Crystals of space group C2/m that contain selenium: mean nearest-neighbour distance and density

This brief covers 11 crystals of space group C2/m that contain selenium. Their mean nearest-neighbour distance and density were calculated with PBEsol, run in GPAW 26.7.0. The mean atomic mass is not a calculated result but follows from the formula.

```
crystal,mean nearest-neighbour distance (Å),density (g/cm³),mean atomic mass (u)
LiAsSe2,2.49,4.848,59.95
Ge8TeSe7,2.78,5.964,78.84
Cd4TeSeS2,2.72,6.788,90.04
Ge4Te3Se,2.87,6.370,94.04
Ag3BiSe4,2.66,7.931,106.06
Sn2TeSe,3.02,6.487,111.00
Cd4Te3Se,2.88,7.372,113.93
Sn4Te3Se,3.05,6.560,117.08
Sn2Pb3Se5,2.99,7.577,125.39
Pb8TeSe7,3.05,8.403,146.12
Pb4Te3Se,3.13,8.399,161.32
```

The mean nearest-neighbour distance and the mean atomic mass broadly move together: crystals with a larger mean nearest-neighbour distance generally have a higher mean atomic mass. For Ge8TeSe7 and Ag3BiSe4 the order is different: Ge8TeSe7 has the larger mean nearest-neighbour distance (2.78 Å versus 2.66 Å), while its mean atomic mass (78.84 u) is lower than that of Ag3BiSe4 (106.06 u). The mean nearest-neighbour distance of Pb4Te3Se is the largest in the table, at 3.13 Å, and that of LiAsSe2 the smallest, at 2.49 Å.